# Elastic constant C44, density of states near the Fermi level and elastic constant C12 of crystals of space group P4/nmm

The 11 crystals of space group P4/nmm in the table below were treated with PBEsol in VASP, and their calculated elastic constant C44, density of states near the Fermi level and elastic constant C12 are listed.

```json
[
  {"crystal": "ZrAl2Cu", "C44 (GPa)": 59, "DOS within 0.2 eV of the Fermi level (states/eV per atom)": 0.42, "C12 (GPa)": 74.3},
  {"crystal": "YTiGa", "C44 (GPa)": 41, "DOS within 0.2 eV of the Fermi level (states/eV per atom)": 1.24, "C12 (GPa)": 75.3},
  {"crystal": "SrPdPtAs2", "C44 (GPa)": 36, "DOS within 0.2 eV of the Fermi level (states/eV per atom)": 0.56, "C12 (GPa)": 84.3},
  {"crystal": "YTiSn", "C44 (GPa)": 40, "DOS within 0.2 eV of the Fermi level (states/eV per atom)": 1.10, "C12 (GPa)": 84.7},
  {"crystal": "LaMgBN", "C44 (GPa)": 59, "DOS within 0.2 eV of the Fermi level (states/eV per atom)": 0.34, "C12 (GPa)": 97.8},
  {"crystal": "TaSiAs", "C44 (GPa)": 99, "DOS within 0.2 eV of the Fermi level (states/eV per atom)": 0.25, "C12 (GPa)": 119.1},
  {"crystal": "AlCu", "C44 (GPa)": 86, "DOS within 0.2 eV of the Fermi level (states/eV per atom)": 0.25, "C12 (GPa)": 125.6},
  {"crystal": "NiPd", "C44 (GPa)": 119, "DOS within 0.2 eV of the Fermi level (states/eV per atom)": 1.39, "C12 (GPa)": 132.6},
  {"crystal": "TaMo", "C44 (GPa)": 95, "DOS within 0.2 eV of the Fermi level (states/eV per atom)": 0.60, "C12 (GPa)": 166.7},
  {"crystal": "VAu", "C44 (GPa)": 66, "DOS within 0.2 eV of the Fermi level (states/eV per atom)": 1.15, "C12 (GPa)": 193.7},
  {"crystal": "HfTaC2", "C44 (GPa)": 192, "DOS within 0.2 eV of the Fermi level (states/eV per atom)": 0.26, "C12 (GPa)": 209.2}
]
```

Of the crystals considered, HfTaC2 has the highest elastic constant C12, at 209.2 GPa, whereas ZrAl2Cu, at 74.3 GPa, has the lowest. In general, the elastic constant C12 tends to be higher where the elastic constant C44 is higher. This tendency is not without exceptions. TaSiAs has a higher elastic constant C44 than VAu (99 GPa against 66 GPa), yet its elastic constant C12 is lower (119.1 GPa against 193.7 GPa). Crystals that contain tantalum, of which there are 3, show a mean elastic constant C12 of 165.0 GPa, against 108.5 GPa for the rest of the table.